This page collects calculated change in volume per atom, density of states near the Fermi level and substitution energy for 9 point defects in crystals that contain hafnium. The calculations were carried out in VASP 6.6.1 at the PBEsol level.

\begin{tabular}{lrrrrr}
\hline
crystal & crystal structure & defect & change in volume (\%) & DOS within 0.4 eV of the Fermi level (states/eV per atom) & substitution energy (eV) \\
\hline
Hf2Ta2NbC5 & C2/m & S-doped, cell of 30 atoms & 2.84 & 0.28 & 0.471 \\
Zr2HfCN2 & P3m1 & Sn-doped, cell of 24 atoms & 2.01 & 0.30 & 6.071 \\
HfNbN2 & P-6m2 & O-doped, cell of 36 atoms & 0.14 & 0.34 & -1.003 \\
HfTa2NbN4 & P-6m2 & Ti-doped, cell of 32 atoms & -1.01 & 0.25 & -0.087 \\
Zr3HfCN3 & P3m1 & P-doped, cell of 32 atoms & 2.55 & 0.27 & 0.922 \\
Zr3HfN4 & R-3m & W-doped, cell of 32 atoms & -1.18 & 0.31 & 3.807 \\
HfN & rock salt & O-doped, cell of 32 atoms & 0.15 & 0.29 & -0.947 \\
Hf3InN4 & Pm-3m & Mn-doped, cell of 32 atoms & -1.90 & 0.24 & -2.670 \\
SrHfB2C2 & P-3m1 & N-doped, cell of 24 atoms & -0.06 & 0.23 & 0.721 \\
\hline
\end{tabular}

Between change in volume per atom and density of states near the Fermi level, no clear connection can be made out for these crystals.